**Calculated density, elastic constant C13 and maximum zone-centre phonon frequency without LO shift of crystals that contain gallium**

Calculations with rVV10 in the unnamed plane-wave code gave the density, elastic constant C13 and maximum zone-centre phonon frequency without LO shift of 15 crystals that contain gallium. The table shows the results.

| crystal | structure | density (g/cm³) | C13 (GPa) | max. phonon at Γ, no LO shift (cm⁻¹) |
|---|---|---|---|---|
| Ga2Fe2O5 | P-3m1 | 5.352 | 64 | 619 |
| Ga4BiSb3 | I4mm | 6.473 | 30 | 173 |
| Ga2Te2Se | R-3m | 5.968 | 29 | 160 |
| Ga2GeBi2Te7 | P-3m1 | 6.656 | 24 | 155 |
| MgGa2Se4 | R-3m | 4.526 | 15 | 297 |
| GaAsP2Te6 | R3 | 5.175 | 15 | 363 |
| GaInSe2 | R3m | 5.075 | 14 | 249 |
| Ga3InSe4 | P3m1 | 4.955 | 14 | 281 |
| GaInSe2 | P6_3mc | 5.036 | 13 | 250 |
| Ga3InS4 | P3m1 | 3.997 | 13 | 331 |
| GaInS2 | P6_3mc | 4.155 | 13 | 308 |
| GaInSeS | P-6m2 | 4.635 | 13 | 300 |
| Ga4TeSe3 | P3m1 | 4.904 | 13 | 280 |
| TiGaCl6 | R3 | 2.870 | 6 | 323 |
| GaBP2 | P-6m2 | 2.780 | 2 | 588 |

In most cases, a higher density comes with a higher elastic constant C13. GaInSe2 (P6_3mc) and MgGa2Se4 break the pattern. The density is 5.036 g/cm³ for GaInSe2 (P6_3mc) and 4.526 g/cm³ for MgGa2Se4. The elastic constant C13 is 13 GPa for GaInSe2 (P6_3mc) and 15 GPa for MgGa2Se4, so that of GaInSe2 (P6_3mc) is lower. Ga2GeBi2Te7 and Ga2Fe2O5 also break the trend. Ga2GeBi2Te7 has the higher density, 6.656 g/cm³ compared with 5.352 g/cm³. But its elastic constant C13, 24 GPa, is lower than the 64 GPa of Ga2Fe2O5.